Each of the 6 crystals that contain oxygen in the table has been treated with PBEsol in VASP, and the bulk modulus, maximum zone-centre phonon frequency without LO shift, density and band gap given there are the results of these calculations.

| crystal | structure | bulk modulus (GPa) | max. phonon at Γ, no LO shift (cm⁻¹) | density (g/cm³) | band gap (eV) |
|---|---|---|---|---|---|
| Li6PIO5 | F-43m | 60.69 | 990.89 | 3.14 | 5.228 |
| Ba2HfTiO6 | P4mm | 157.20 | 754.26 | 7.28 | 2.416 |
| Sr2VGaO6 | Fm-3m | 178.04 | 805.71 | 5.74 | 1.427 |
| TaPbNO2 | P4/mmm | 214.85 | 577.18 | 10.89 | 0.344 |
| Y4O | Pm-3m | 66.46 | 275.63 | 5.32 | 0.000 |
| GePbO4 | Cmmm | 175.57 | 705.40 | 8.12 | 0.000 |

A larger band gap generally goes along with a higher maximum zone-centre phonon frequency without LO shift in this table. A comparison of Ba2HfTiO6 with Sr2VGaO6 runs the other way. With 2.416 eV against 1.427 eV, the band gap of Ba2HfTiO6 is larger, while its maximum zone-centre phonon frequency without LO shift, 754.26 cm⁻¹ against 805.71 cm⁻¹, is lower.